**Calculated effective hole mass, density and band gap of crystals of space group P3m1**

The following 9 crystals of space group P3m1 were calculated with MS2, using VASP. For each crystal the table shows the effective hole mass, density and band gap.

```
crystal	hole mass (mₑ)	density (g/cm³)	band gap (eV)
Al2GaSb2As	0.2	4.56	0.8
Cd4Te2SeS	0.2	5.52	0.5
Al2BSb2As	0.2	4.53	0.4
AlInP2	0.3	3.69	1.8
GaAlP2	0.3	3.25	1.9
AlBP2	0.4	2.61	0.9
ScAlP2	1.9	2.38	1.9
Si3SnO8	2.2	2.37	3.5
SiSn3O8	3.1	2.79	2.2
```

The band gap ranges from 0.4 eV for Al2BSb2As to 3.5 eV for Si3SnO8. The band gap and the effective hole mass tend to go together in this table: a larger band gap usually comes with a larger effective hole mass. Compare GaAlP2 with AlBP2. Although GaAlP2 has the larger band gap (1.9 eV versus 0.9 eV), its effective hole mass of 0.3 mₑ is smaller than the 0.4 mₑ of AlBP2.